## Crystals of space group Pm-3m that contain nitrogen compared by formation energy and lattice parameter a

Given: the formation energy and lattice parameter a of 18 crystals of space group Pm-3m that contain nitrogen, as calculated with SevenNet-0 in SevenNet.

```
crystal  formation energy (eV/atom)  a (Å)
ZrNb3N4                     −1.1140   4.50
Cr4C3N                      −0.0974   4.10
TiGa3N4                     −0.4230   4.28
ScTi3N4                     −1.8210   4.31
Cr3GaN                      −0.3624   3.83
Ga3AlN4                     −0.3823   4.22
Hf4C3N                      −1.2370   4.62
ZnNi3N                      −0.1563   3.75
Zr3InN4                     −1.1182   4.63
Mn4N                        −0.1459   3.74
Nb4C3N                      −0.6509   4.49
Zr3NbN4                     −1.5186   4.59
Zr3HfN4                     −1.7261   4.60
CdCo3N                      −0.0028   3.85
YGa3N4                      −0.3642   4.50
ScGa3N4                     −0.5493   4.35
V3CdN                       −0.4528   3.99
Mg3CdN                      −0.3235   4.41
```

As a tendency, the formation energy is lower where the lattice parameter a is larger. An exception: Mg3CdN has a larger lattice parameter a than V3CdN (4.41 Å against 3.99 Å), and still its formation energy of −0.3235 eV/atom is higher than that of V3CdN, −0.4528 eV/atom. Another exception follows from ZrNb3N4 and ScTi3N4. Although ZrNb3N4 has a larger lattice parameter a (4.50 Å, against 4.31 Å for ScTi3N4), its formation energy is higher: −1.1140 eV/atom against −1.8210 eV/atom. The lattice parameter a ranges from 3.74 Å for Mn4N to 4.63 Å for Zr3InN4. TiGa3N4 and ScTi3N4 nearly match in lattice parameter a (4.28 Å, 4.31 Å). In formation energy they clearly do not (−0.4230 eV/atom, −1.8210 eV/atom).